The table lists the longitudinal speed of sound, Debye temperature, volume per atom and estimated Vickers hardness of 8 crystals that contain aluminium, as calculated with MACE-MPA-0 in MACE.

```
crystal             longitudinal speed of sound (km/s)  elastic Debye temperature (K)  volume per atom (Å³)  estimated Vickers hardness (GPa)
Al3AsPN (Cm)                                       6.7                            434                  17.4                                 5
Al2GaSb2As (Imm2)                                  4.5                            271                  27.7                                 4
AlIn2Sb3 (P3m1)                                    3.7                            198                  33.9                                 3
AlGa2SbAs2 (I-4m2)                                 4.5                            279                  25.4                                 4
Al2Ga2SbAs3 (Pm)                                   4.8                            295                  24.8                                 5
Al7Sb3P4 (R3m)                                     5.9                            353                  24.1                                 5
AlGaIn6N8 (P3m1)                                   5.8                            420                  14.7                                 9
Al3BP3N (Amm2)                                     7.9                            567                  15.5                                 7
```

The volume per atom ranges from 14.7 Å³ for AlGaIn6N8 to 33.9 Å³ for AlIn2Sb3. Where the volume per atom is larger, the estimated Vickers hardness is, as a rule, lower. The mean volume per atom amounts to 27.2 Å³ among the 5 crystals that contain antimony and to 15.9 Å³ among the rest.